Calculated values of mean nearest-neighbour distances: crystals that contain tantalum

The table lists the mean nearest-neighbour distances of 13 crystals that contain tantalum, calculated with PBE in VASP. The mean atomic mass is not a calculated result but follows directly from the formula.

```
crystal       structure  mean nearest-neighbour distance (Å)  mean atomic mass (u)
Ta5NbV2C8          P2/m                                 2.19                 74.73
TaWMo2Si4Ge4       Imm2                                 2.67                 79.96
TaW3CN3            P3m1                                 2.18                 98.31
TaCr5N6           P-6m2                                 2.05                 43.75
TaAs2              C2/m                                 2.62                110.26
NaTaN2             R-3m                                 2.22                 57.99
TaNbB2             R-3m                                 2.30                 73.87
TaS                Pnma                                 2.51                106.50
TaNbCN           Pmn2_1                                 2.25                 74.97
Ta2Si3C5           P3m1                                 1.96                 50.62
NaTaAgSbO6           R3                                 2.08                 52.96
TaNb3As6P2           Cm                                 2.59                 80.93
TaNbO5             I4mm                                 1.92                 50.55
```

As a rule, though not always, a larger mean nearest-neighbour distance comes with a higher mean atomic mass. The tendency does not hold for TaNbB2 and TaW3CN3. Although TaNbB2 has a larger mean nearest-neighbour distance (2.30 Å, against 2.18 Å for TaW3CN3), its mean atomic mass of 73.87 u is lower than the 98.31 u of TaW3CN3. The largest mean nearest-neighbour distance here belongs to TaWMo2Si4Ge4 (2.67 Å), and the smallest to TaNbO5 (1.92 Å).